We calculated the formation energy and density of states near the Fermi level of 7 crystals of three elements with rev-vdW-DF2, using Quantum ESPRESSO, and collected the results in the table. The mean atomic mass column needs no calculation of the crystal. The formula fixes it.

| crystal | structure | formation energy (eV/atom) | mean atomic mass (u) | DOS within 0.2 eV of the Fermi level (states/eV per atom) |
|---|---|---|---|---|
| GeTe3S | Cm | -0.01 | 97.5 | 0.285 |
| Si3PbC6 | R3m | 0.98 | 36.4 | 0.184 |
| HgSbAs | P3m1 | 0.05 | 132.4 | 0.291 |
| Hf2Si3C5 | R3m | 0.37 | 50.1 | 0.275 |
| NbWSe4 | Cm | -0.71 | 98.8 | 0.517 |
| SiSeI2 | C2/m | -0.14 | 90.2 | 0.429 |
| VGaSi2 | R3m | 0.22 | 44.2 | 0.865 |

- There is a clear tendency in the table. Crystals whose mean atomic mass is higher usually have a formation energy that is lower.
- An exception is HgSbAs: its mean atomic mass is higher than that of SiSeI2 (132.4 u against 90.2 u), yet its formation energy is higher (0.05 eV/atom against -0.14 eV/atom).
- Si3PbC6 has the highest formation energy, 0.98 eV/atom, and NbWSe4 the lowest, -0.71 eV/atom.
- Mean formation energy: 0.36 eV/atom for the 4 crystals that contain silicon, -0.22 eV/atom for all others.
- Compare GeTe3S and NbWSe4: the mean atomic mass is almost equal (97.5 u against 98.8 u), while the formation energy is -0.01 eV/atom against -0.71 eV/atom.